## Maximum shift of a host atom and density of states near the Fermi level in point defects in crystals that contain magnesium, computed values

The table lists 16 point defects in crystals that contain magnesium. For each one it gives the maximum shift of a host atom and density of states near the Fermi level. All values were calculated with PBEsol in the unnamed plane-wave code.

| crystal | crystal structure | defect | max. shift of a host atom (Å) | DOS within 0.4 eV of the Fermi level (states/eV per atom) |
|---|---|---|---|---|
| LaMgGa | P-62m | Ga vacancy (next to 6 La and 3 Mg), cell of 26 atoms | 0.06 | 0.7 |
| Mg3HfNi8 | R3m | Ni vacancy (site 1 of 4), cell of 35 atoms | 0.09 | 0.9 |
| CaMg2 | P6_3/mmc | Ca vacancy, cell of 35 atoms | 0.12 | 0.7 |
| Mg14GaMo | Amm2 | Mg vacancy (site 4 of 7), cell of 31 atoms | 0.13 | 0.6 |
| YMgAg | P-62m | Ag-on-Y antisite, cell of 27 atoms | 0.27 | 0.8 |
| Mg4Ag3Au | Im-3m | Mg-on-Ag antisite, cell of 64 atoms | 0.15 | 0.3 |
| MgNbPt2 | P4/mmm | H interstitial, cell of 33 atoms | 0.06 | 0.4 |
| MgAl3B8 | Pmmm | B vacancy (site 3 of 3), cell of 47 atoms | 0.13 | 0.2 |
| Li7Mg | P-6m2 | Li vacancy (site 3 of 3), cell of 47 atoms | 0.09 | 0.5 |
| MgHf3N4 | Pm-3m | N vacancy (next to 4 Hf and 2 Mg), cell of 31 atoms | 0.09 | 0.2 |
| La6MgAl | P4/mmm | Al vacancy, cell of 31 atoms | 0.17 | 1.4 |
| K2Mg3Ga3 | R3m | Mg vacancy (next to 4 Ga and 4 K), cell of 31 atoms | 0.65 | 0.3 |
| MgSc | CsCl type | Sc-on-Mg antisite, cell of 32 atoms | 0.04 | 1.2 |
| Mg6GaSb | Pmm2 | Mg-on-Sb antisite, cell of 32 atoms | 0.05 | 0.5 |
| Mg2AlIn | P2/m | Al vacancy, cell of 31 atoms | 0.12 | 0.4 |
| MgTiCo6C2 | P4/mmm | Ti-on-Co antisite (site 1 of 3), cell of 40 atoms | 0.09 | 0.7 |

We find no clear link between density of states near the Fermi level and maximum shift of a host atom in this data. The maximum shift of a host atom is largest for the Mg vacancy in K2Mg3Ga3 (0.65 Å) and smallest for the Sc-on-Mg antisite in MgSc (0.04 Å).